# Calculated maximum atomic spin moment and gap between filled and empty levels of point defects in crystals that contain nitrogen

We calculated the maximum atomic spin moment and gap between filled and empty levels of 8 point defects in crystals that contain nitrogen. The method was HISS, and the program was the unnamed code. The crystal structures were relaxed beforehand with HSE06.

| crystal | crystal structure | defect | max. spin moment of an atom (μB) | gap between filled and empty levels (eV) |
|---|---|---|---|---|
| Si3N4 | P31c | Mn-doped, cell of 56 atoms | 2.68 | 2.577 |
| Si2N2O | Cmc2_1 | Mn-doped, cell of 40 atoms | 2.66 | 2.993 |
| GaN | zinc blende | Ni-doped, cell of 32 atoms | 1.94 | 2.948 |
| TaNO | C2/m | Ge-doped, cell of 36 atoms | 0.65 | 2.546 |
| PdN2O6 | – | N vacancy, sheet, cell of 35 atoms | 0.35 | 3.998 |
| ZrZnN2 | P3m1 | Si-doped, cell of 36 atoms | 0.30 | 1.362 |
| ZnN6 | C2 | N vacancy (site 8 of 8), cell of 41 atoms | 0.22 | 3.291 |
| MgSiN2 | Pna2_1 | 12.5% Se | 0.08 | 1.799 |

For these crystals, the maximum atomic spin moment and the gap between filled and empty levels do not seem to be related. Of all crystals here, the N vacancy in PdN2O6 has the largest gap between filled and empty levels. Its value is 3.998 eV. The smallest gap between filled and empty levels belongs to Si-doped ZrZnN2, with 1.362 eV. Group the crystals that contain oxygen. There are 3 of them, with a mean gap between filled and empty levels of 3.179 eV. The others average 2.395 eV.